The table below lists the outward shift of the neighbours and maximum gap near the Fermi level I have calculated so far for 7 silicon vacancies in crystals that contain carbon, using PBE in GPAW.

| crystal | crystal structure | defect | mean outward shift of neighbours (Å) | max. gap near the Fermi level (eV) |
|---|---|---|---|---|
| SiC7 | P-42m | Si vacancy, +0.8% biaxial strain in the (001) plane, cell of 31 atoms | -0.03 | 0.7 |
| Si5SnC6 | P3m1 | Si vacancy (site 3 of 5), cell of 35 atoms | 0.26 | 0.8 |
| Si2SnC3 | P3m1 | Si vacancy (site 2 of 2), cell of 23 atoms | 0.32 | 0.6 |
| SiC | R3m | Si vacancy (site 3 of 5), cell of 39 atoms | 0.25 | 0.7 |
| HfSiC2 | R3m | Si vacancy, cell of 27 atoms | 0.45 | 0.6 |
| TiSiC2 | P6_3mc | Si vacancy, cell of 31 atoms | 0.70 | 0.6 |
| Si4GeC5 | R3m | Si vacancy (site 3 of 4), cell of 39 atoms | 0.26 | 0.7 |

The outward shift of the neighbours ranges from -0.03 Å for the Si vacancy in SiC7 to 0.70 Å for the Si vacancy in TiSiC2. On the whole, a smaller maximum gap near the Fermi level is mostly found in the crystals whose outward shift of the neighbours is larger. I note an exception in the Si vacancy in Si5SnC6 compared with the Si vacancy in SiC7: its outward shift of the neighbours is larger (0.26 Å versus -0.03 Å), while its maximum gap near the Fermi level is larger (0.8 eV versus 0.7 eV).